## Band gap, elastic constant C12 and Young's modulus for a set of crystals with the cubic perovskite structure

This table summarizes calculated values of band gap, elastic constant C12 and Young's modulus for 7 crystals with the cubic perovskite structure. Each value comes from revTPSS, as implemented in VASP.

| crystal | band gap (eV) | C12 (GPa) | Young's modulus (GPa) |
|---|---|---|---|
| PbTiO3 | 1.65 | 117.3 | 263.18 |
| CsPbBr3 | 1.83 | 6.1 | 22.57 |
| SrTiO3 | 1.91 | 96.7 | 288.66 |
| CaTiO3 | 1.97 | 94.2 | 275.81 |
| PbZrO3 | 2.36 | 86.7 | 212.26 |
| HfPbO3 | 2.43 | 90.7 | 235.95 |
| CsCaBr3 | 4.82 | 7.4 | 29.00 |

In most cases, a crystal with a higher elastic constant C12 than another also has a higher Young's modulus. An example of an exception is provided by PbTiO3 and SrTiO3. The elastic constant C12 is higher for PbTiO3 (117.3 GPa) than for SrTiO3 (96.7 GPa), but the Young's modulus is lower for PbTiO3, at 263.18 GPa against 288.66 GPa. The highest Young's modulus in the table belongs to SrTiO3 (288.66 GPa), and the lowest to CsPbBr3 (22.57 GPa).